Calculated values of the mean nearest-neighbour distance and formation energy are given below for 9 crystals of space group C2/m. They were obtained with PBE, using the unnamed plane-wave code.

```
crystal    mean nearest-neighbour distance (Å)  formation energy (eV/atom)
Ge3C                                     1.947                      0.4293
Y2ScAl3N6                                2.147                     -1.2808
Mg4Cd3O7                                 2.137                     -1.8876
Ge2SnSe3                                 2.834                     -0.2773
TiTa2CrW2                                2.700                     -0.0618
La4CoPdO8                                2.145                     -2.4752
MnNiPd2O4                                1.959                     -0.9398
CoNi2Ru                                  2.526                      0.1214
Al2Ga3Fe5                                2.606                     -0.1439
```

The values of the mean nearest-neighbour distance are scattered without apparent order when they are set against the formation energy.